Calculations with rev-vdW-DF2 in CP2K 2026.2 were carried out for 9 crystals of three elements, and the resulting effective electron mass and band gap are tabulated below. Before the values were computed, the structures were relaxed with PBEsol. The mean atomic mass is included for reference. It is fixed by the formula and does not come from the calculations.

| crystal | electron mass (mₑ) | mean atomic mass (u) | band gap (eV) |
|---|---|---|---|
| Ag5Cl4F (I4/mmm) | 0.3 | 70.01 | 0.3 |
| CdTiO3 (R-3) | 2.1 | 41.65 | 3.0 |
| ZrHf2N4 (R3m) | 0.3 | 72.03 | 0.8 |
| ZnCd2F6 (Immm) | 0.4 | 44.91 | 3.0 |
| Al2In5N7 (C2) | 0.1 | 51.87 | 0.6 |
| Sc3In2N5 (C2/m) | 0.5 | 43.45 | 1.2 |
| ScGaO3 (Cm) | 0.4 | 32.54 | 2.8 |
| MgSnN2 (R-3m) | 0.2 | 42.76 | 1.9 |
| ZrSi2O6 (C2) | 0.6 | 27.04 | 5.1 |

- The largest effective electron mass in the table is found for CdTiO3, at 2.1 mₑ, and the smallest effective electron mass for Al2In5N7, at 0.1 mₑ.
- A tendency can be seen in the table: where the effective electron mass is larger, the band gap is usually larger too.
- If Ag5Cl4F is compared with MgSnN2, the tendency is seen to be reversed. The effective electron mass of Ag5Cl4F (0.3 mₑ) is larger than that of MgSnN2 (0.2 mₑ), whereas its band gap (0.3 eV) is smaller than that of MgSnN2 (1.9 eV).
- Averaged over the 3 crystals that contain oxygen, the effective electron mass comes to 1.0 mₑ, against 0.3 mₑ for the crystals that do not.